Calculated degree of spin polarisation near the Fermi level, Fermi velocity and volume per atom of crystals that contain arsenic

We calculated the degree of spin polarisation near the Fermi level, Fermi velocity and volume per atom of 12 crystals that contain arsenic with PBEsol in VASP 6.6.1. The results are collected in the table.

```
crystal,structure,degree of spin polarisation (%),mean Fermi velocity (×10⁵ m/s),volume per atom (Å³)
Mn2AsP,P-6m2,20,2.996,13.509
CoAs,wurtzite,27,2.104,14.254
CrNiAs2,P-3m1,7,3.722,14.336
FeAs,rock salt,63,2.840,14.509
NbMnAs2,P-3m1,21,3.004,15.790
FeNiAsBr,P3m1,34,1.926,15.989
VMnSbAs,P3m1,13,2.131,17.007
TbCdAs,P-6m2,91,0.612,22.548
TmAs,rock salt,89,0.834,23.300
ErAs,rock salt,91,0.699,23.376
DyAs,rock salt,98,0.253,23.504
Ce2AsP,R-3m,56,1.055,24.287
```

As a tendency, the degree of spin polarisation near the Fermi level is lower for the crystals with a higher Fermi velocity. FeAs does not follow this tendency: its Fermi velocity is higher than that of CoAs (2.840 ×10⁵ m/s compared with 2.104 ×10⁵ m/s), yet its degree of spin polarisation near the Fermi level is higher (63 % compared with 27 %). Of the crystals in the table, 3 contain manganese. Their mean degree of spin polarisation near the Fermi level is 18 %, while the others average 62 %.